Below are the mean nearest-neighbour distance and band gap of 6 crystals with the antifluorite structure that contain silicon. The values come from PBE calculations done in GPAW, not from measurement.

```
crystal  mean nearest-neighbour distance (Å)  band gap (eV)
Ca2Si                                   3.11          0.567
Sr2Si                                   3.31          0.356
Mg2Si                                   2.75          0.216
Pd2Si                                   2.48          0.000
Si2Sn                                   2.84          0.000
Co2Si                                   2.29          0.000
```

In most cases, the crystal with the larger mean nearest-neighbour distance also has the larger band gap. Compare Sr2Si and Ca2Si: Sr2Si has a larger mean nearest-neighbour distance, 3.31 Å against 3.11 Å, and still its band gap of 0.356 eV is smaller than the 0.567 eV of Ca2Si. Down one group (Mg2Si 2.75 Å, Ca2Si 3.11 Å, Sr2Si 3.31 Å), the mean nearest-neighbour distance increases without exception. Sr2Si has the largest mean nearest-neighbour distance in the table, 3.31 Å, and Co2Si the smallest, 2.29 Å.